Listed below are the volume per atom, density and degree of spin polarisation near the Fermi level of 6 crystals that contain lead, as obtained from calculations at the PBEsol level with VASP 6.6.1. The column for mean atomic mass is derived from the chemical formulae rather than from the calculations.

```
crystal	structure	volume per atom (Å³)	density (g/cm³)	degree of spin polarisation (%)	mean atomic mass (u)
FePbO3	cubic perovskite	11.18	9.2	3.87	62
V2SnPbO6	Fm-3m	11.29	7.7	10.15	52
MnFePb4	I422	21.80	11.9	31.61	157
TiRuPb2O6	I4/m	12.07	9.1	51.68	66
Fe2Pb	P6_3/mmc	15.16	11.6	63.38	106
VPbO3	P4mm	13.27	7.7	99.96	61
```

Crystals with a higher mean atomic mass tend to have a larger volume per atom as well, although the trend is not without exceptions. An exception is FePbO3. Its mean atomic mass (62 u) is higher than that of V2SnPbO6 (52 u), yet its volume per atom, 11.18 Å³, is smaller than the 11.29 Å³ of V2SnPbO6. Taking separately the 3 crystals that contain iron, one finds a mean volume per atom of 16.05 Å³ for them and of 12.21 Å³ for the rest.